The table below lists band gap, mean nearest-neighbour distance and energy above the bulk for 10 sheets that contain sulfur. All values were calculated with r2SCAN+D3(BJ)-ATM in the unnamed code.

```
crystal             form  band gap (eV)  mean nearest-neighbour distance (Å)  energy above the bulk (J/m²)
BiSbS3          2 layers           0.97                                 2.60                          0.22
SnS2            2 layers           1.92                                 2.57                          0.23
W2SeS3      single layer           1.89                                 2.42                          0.32
ZnIn2S4     single layer           0.00                                 2.41                          0.50
WS2             5 layers           1.20                                 2.41                          0.33
NbReMoS6        3 layers           0.72                                 2.40                          0.32
ReMoS4          2 layers           0.00                                 2.38                          0.34
VWS4        single layer           0.00                                 2.36                          0.36
GaS             2 layers           2.40                                 2.33                          0.22
Li3AlGa2S6      2 layers           2.82                                 2.32                          0.25
```

Crystals with a higher energy above the bulk mostly have a smaller band gap. It is a tendency, not a strict rule. Against this, Li3AlGa2S6 has a higher energy above the bulk than BiSbS3 (0.25 J/m² against 0.22 J/m²). Its band gap, 2.82 eV, is larger than that of BiSbS3, 0.97 eV.